### Table of density, bulk modulus and volume per atom, crystals that contain antimony

The table lists the density, bulk modulus and volume per atom of 7 crystals that contain antimony, calculated with r2SCAN in VASP 6.6.1.

| crystal | density (g/cm³) | bulk modulus (GPa) | volume per atom (Å³) |
|---|---|---|---|
| Ru3Sb (Cu3Au type) | 11.69 | 253 | 15.10 |
| LaPtSb (half-Heusler) | 9.48 | 93 | 26.62 |
| ThSbSe (P4/nmm) | 8.89 | 84 | 26.95 |
| BeSnSb2 (I-42d) | 5.45 | 52 | 28.26 |
| AlCdSbSe (R3m) | 4.86 | 53 | 29.05 |
| CdSiSb2 (I-42d) | 5.24 | 51 | 30.40 |
| AlGa2In3Sb6 (P31m) | 5.35 | 47 | 32.09 |

- Where the volume per atom is larger, the density is usually lower.
- One case against the trend: for AlGa2In3Sb6 the volume per atom is 32.09 Å³ and the density is 5.35 g/cm³, for AlCdSbSe the volume per atom is 29.05 Å³ and the density is 4.86 g/cm³. The larger volume per atom here comes with the higher density.
- Mean atomic mass 103.5 u for AlGa2In3Sb6, 85.0 u for AlCdSbSe. This difference accounts for the higher density of AlGa2In3Sb6, which has the larger volume per atom.